Band gap, formation energy and volume per atom of crystals that contain zinc: calculated values

I ran PW91 calculations in GPAW 26.7.0 for 10 crystals that contain zinc, and the table gives their band gap, formation energy and volume per atom. The mean atomic mass is fixed by the formula of each crystal, so it is not an output of the calculations. The PW91 band gaps given here are likely smaller than measured ones, which is the usual pattern.

```
crystal      structure  band gap (eV)  formation energy (eV/atom)  mean atomic mass (u)  volume per atom (Å³)
Mg3ZnO4          Pm-3m          2.196                       -2.41                 25.29                 9.719
MgZn3O4          Pm-3m          1.102                       -1.69                 35.56                 9.960
Zn3CdO4           Amm2          0.369                       -1.31                 46.57                13.880
TiZn              R-3m          0.000                       -0.04                 56.62                15.925
TiZn         CsCl type          0.000                       -0.19                 56.62                15.480
KZn2Ga2         P4/nmm          0.000                       -0.05                 61.86                22.055
SrZn2Ga2        P4/nmm          0.000                       -0.36                 71.57                20.896
ZnSe         NiAs type          0.000                       -0.41                 72.18                19.398
ZnSe       zinc blende          1.145                       -0.73                 72.18                23.436
ZnHgSiSe4          I-4          1.189                       -0.46                 87.13                26.852
```

The formation energy is highest for TiZn (R-3m) (-0.04 eV/atom) and lowest for Mg3ZnO4 (-2.41 eV/atom). Crystals with a higher formation energy mostly have a smaller band gap. An exception to this is ZnHgSiSe4. Its formation energy (-0.46 eV/atom) is higher than that of MgZn3O4 (-1.69 eV/atom), yet its band gap (1.189 eV) is larger than the 1.102 eV of MgZn3O4.